The band gap and elastic constant C33 shown for these 13 crystals of space group I-42m are calculated values, obtained with PBEsol in VASP.

\begin{tabular}{lrr}
\hline
crystal & band gap (eV) & C33 (GPa) \\
\hline
B4AsP3 & 1.08 & 327.39 \\
Al4SeCN2 & 0.34 & 184.38 \\
GaTlCu2S4 & 0.00 & 96.92 \\
Al4Sb2AsP & 0.58 & 95.74 \\
ScGaCu2S4 & 1.06 & 94.07 \\
BeAg2PbS4 & 0.00 & 89.50 \\
HfBeAg2S4 & 1.78 & 84.82 \\
In4SbP3 & 0.17 & 83.88 \\
LiMg2AlSe4 & 2.74 & 54.20 \\
Li2CdSiS4 & 2.58 & 52.75 \\
BaNa2SiSe4 & 2.17 & 46.26 \\
Rb2KNbO8 & 2.84 & 41.84 \\
NaMg2AlSe4 & 2.42 & 35.12 \\
\hline
\end{tabular}

The highest elastic constant C33 in the table belongs to B4AsP3, at 327.39 GPa, and the lowest elastic constant C33 to NaMg2AlSe4, at 35.12 GPa. As a rule, though not without exceptions, the elastic constant C33 is lower where the band gap is larger. B4AsP3 and BeAg2PbS4 do not fit the pattern. The band gap of B4AsP3, 1.08 eV, is larger than that of BeAg2PbS4, 0.00 eV, but its elastic constant C33 is higher: 327.39 GPa versus 89.50 GPa. Comparing ScGaCu2S4 with In4SbP3 gives one more exception. The larger band gap belongs to ScGaCu2S4, at 1.06 eV against 0.17 eV, but its elastic constant C33 of 94.07 GPa is still higher than the 83.88 GPa of In4SbP3. Among the 3 crystals that contain phosphorus, the mean elastic constant C33 is 169.00 GPa, compared with 77.99 GPa among the others.

Measured band gaps are usually larger than those calculated with PBEsol. Whether every crystal here can actually be made is a question these calculations cannot answer, and some are known only on paper.